Distance to the site's neighbours and change in volume per atom of point defects in crystals that contain arsenic

For 17 point defects in crystals that contain arsenic, distance to the site's neighbours and change in volume per atom were calculated with PBE, using VASP.

| crystal | crystal structure | defect | mean distance to neighbours (Å) | change in volume (%) |
|---|---|---|---|---|
| Al5SbAs3P | R3m | C-doped, cell of 40 atoms | 2.04 | -3.6 |
| Ga2AsN | P3m1 | 25% C | 2.05 | -1.1 |
| Ga5SbAs2P2 | R3m | Fe-doped, cell of 30 atoms | 2.41 | -1.3 |
| Ga3In3AsP5 | Cm | 16.7% Zn | 2.44 | -2.4 |
| Al4BAs5 | R3m | Zn-doped, cell of 30 atoms | 2.44 | -0.3 |
| Ga2InAsP2 | I-4m2 | Ge-doped, cell of 30 atoms | 2.45 | 0.2 |
| Mg2CdAsP | P3m1 | Al-doped, cell of 30 atoms | 2.49 | -0.4 |
| Al7GaAs4P4 | Pmm2 | 25% Ge | 2.49 | 0.6 |
| Al2Ga2AsP3 | Amm2 | 12.5% Cd | 2.56 | 1.3 |
| Ga2InAs2P | P3m1 | 25% S | 2.60 | 0.7 |
| Al3InAs2P2 | Pm | Sn-doped, +2.4% biaxial strain in the (001) plane, cell of 32 atoms | 2.69 | 0.8 |
| Ga3SbAs2 | P3m1 | Bi-doped, cell of 36 atoms | 2.71 | 0.7 |
| BaAgAs | P6_3/mmc | Cd-doped, cell of 24 atoms | 2.72 | 1.1 |
| Ga4InAs3P2 | R3m | Pb-doped, cell of 40 atoms | 2.72 | 1.3 |
| AlInSbAs | R3m | Pb-doped, cell of 28 atoms | 2.87 | 1.4 |
| CeAsS | P4/nmm | 25% Se | 2.92 | 2.4 |
| Ba4MgZnAs4 | I222 | 25% Cs | 3.58 | 3.7 |

The distance to the site's neighbours is largest for Ba4MgZnAs4 with 25% Cs, at 3.58 Å, and smallest for C-doped Al5SbAs3P, at 2.04 Å. A larger change in volume per atom is mostly found in crystals whose distance to the site's neighbours is larger. An exception: Bi-doped Ga3SbAs2 has a larger distance to the site's neighbours than Al2Ga2AsP3 with 12.5% Cd (2.71 Å against 2.56 Å), while its change in volume per atom is smaller (0.7 % against 1.3 %).